Computed Fermi velocity and lattice parameter a of selected crystals with the Heusler structure

This table holds calculated Fermi velocity and lattice parameter a for 11 crystals with the Heusler structure. The calculations were done in GPAW 26.7.0 at the rSCAN level.

| crystal | mean Fermi velocity (×10⁵ m/s) | a (Å) |
|---|---|---|
| TaW2Mo | 8.03 | 6.3813 |
| LiGa2Rh | 8.97 | 6.0091 |
| LiPd2Ge | 7.62 | 6.0304 |
| TaNbW2 | 6.87 | 6.4500 |
| LiAl2Rh | 8.51 | 6.0062 |
| LiIn2Rh | 9.52 | 6.4739 |
| LiPd2Pb | 8.43 | 6.4414 |
| TiTaW2 | 5.47 | 6.3946 |
| YInCu2 | 7.14 | 6.5939 |
| NiRh2Sn | 1.84 | 6.1533 |
| MnRh2Sn | 5.92 | 6.2684 |

No crystal in the table exceeds the lattice parameter a of YInCu2, which is 6.5939 Å, and none falls below that of LiAl2Rh, which is 6.0062 Å. The lattice parameter a does not follow the Fermi velocity in any clear way here. Along LiAl2Rh 6.0062 Å, LiGa2Rh 6.0091 Å, LiIn2Rh 6.4739 Å, where only one element moves down its group, the lattice parameter a rises step by step.